This table gives calculated formation energy and band gap for 8 crystals that contain germanium. The method is PBEsol, and the calculations were done in Quantum ESPRESSO. The mean atomic mass is given for reference. It is derived from the formula, not computed.

```
crystal       structure  mean atomic mass (u)  formation energy (eV/atom)  band gap (eV)
PtIr3Si3Ge           Pm                   116                      -0.671            0.0
NiPdGe         P6_3/mmc                    79                      -0.268            0.0
CoNiRuGe6          C2/c                    73                      -0.177            0.0
SiGe9               R3m                    68                       0.005            0.1
BaGeCO              R3m                    59                       0.292            0.0
TiGe2SnO6          P4mm                    41                      -1.742            1.1
MgZn2CdGe2O8       Imm2                    39                      -1.718            1.3
Si3GeO8             R3m                    24                      -2.520            4.8
```

The mean band gap is 1.8 eV for the 4 crystals that contain oxygen and 0.0 eV for all others. There is a broad trend in the table. A larger band gap tends to go with a lower mean atomic mass, though not in every case. SiGe9 and BaGeCO go against this. Although SiGe9 has the larger band gap of the two (0.1 eV and 0.0 eV), its mean atomic mass of 68 u is higher than the 59 u of BaGeCO.